Listed here are 8 crystals of space group P6_3mc with their maximum zone-centre phonon frequency without LO shift, minimum optical phonon frequency and volume per atom. All values were calculated with MACE-MPA-0 in MACE.

| crystal | max. phonon at Γ, no LO shift (cm⁻¹) | min. optical phonon at Γ (cm⁻¹) | volume per atom (Å³) |
|---|---|---|---|
| Sr3GaPO7 | 1128.6 | -157.2 | 16.57 |
| TiSiO4 | 1063.4 | -65.4 | 20.84 |
| HgZnTe2 | 169.2 | 22.0 | 33.27 |
| MgZn2Te3 | 258.6 | 22.3 | 31.52 |
| CuS | 302.0 | 26.2 | 18.03 |
| AlTlCO | 577.5 | 35.0 | 13.79 |
| NbAlWC | 511.2 | 62.6 | 13.81 |
| Ti2AlN3 | 572.2 | 84.0 | 11.47 |

At 84.0 cm⁻¹, the minimum optical phonon frequency of Ti2AlN3 is the highest in the table, while Sr3GaPO7 has the lowest, -157.2 cm⁻¹. Where the minimum optical phonon frequency is higher, the volume per atom is in most cases smaller. Compared with Sr3GaPO7, MgZn2Te3 has the higher minimum optical phonon frequency (22.3 cm⁻¹ against -157.2 cm⁻¹), but its volume per atom, 31.52 Å³, is larger than the 16.57 Å³ of Sr3GaPO7. Averaged over the 3 crystals that contain oxygen, the minimum optical phonon frequency is -62.5 cm⁻¹, compared with 43.4 cm⁻¹ for the rest. Negative entries in this table stand for imaginary frequencies. A structure with such a mode is not stable in the form shown.